**Calculated density of states near the Fermi level, volume per atom and density for crystals that contain bismuth**

Below, the density of states near the Fermi level, volume per atom and density of 7 crystals that contain bismuth are shown. These values were obtained from PBE calculations in VASP. No calculation gives the mean atomic mass. It is read from the formula.

| crystal | DOS within 0.2 eV of the Fermi level (states/eV per atom) | mean atomic mass (u) | volume per atom (Å³) | density (g/cm³) |
|---|---|---|---|---|
| BaAu4Bi2 (R-3m) | 0.3 | 192 | 28.08 | 11.35 |
| Ni2BiSb (P-6m2) | 0.6 | 112 | 18.76 | 9.91 |
| Cu3Bi2 (P-3m1) | 0.4 | 122 | 22.04 | 9.17 |
| Bi2SeC (Cm) | 0.1 | 127 | 23.27 | 9.08 |
| Bi2TeC (Cm) | 0.2 | 139 | 25.72 | 9.00 |
| AlIn3Bi2Sb2 (Fmm2) | 0.3 | 129 | 29.65 | 7.23 |
| Ba3SrBi2 (Immm) | 0.5 | 153 | 45.13 | 5.63 |

Crystals with a larger volume per atom mostly have a higher mean atomic mass as well. This is a tendency, not a strict rule. One exception is AlIn3Bi2Sb2 compared with BaAu4Bi2: AlIn3Bi2Sb2 has the larger volume per atom of the two (29.65 Å³ against 28.08 Å³), yet its mean atomic mass is lower (129 u against 192 u). At the top of the range in volume per atom stands Ba3SrBi2, with 45.13 Å³. At the bottom stands Ni2BiSb, with 18.76 Å³.

The volumes from PBE are usually slightly too large compared with measured values. This makes the densities slightly too low.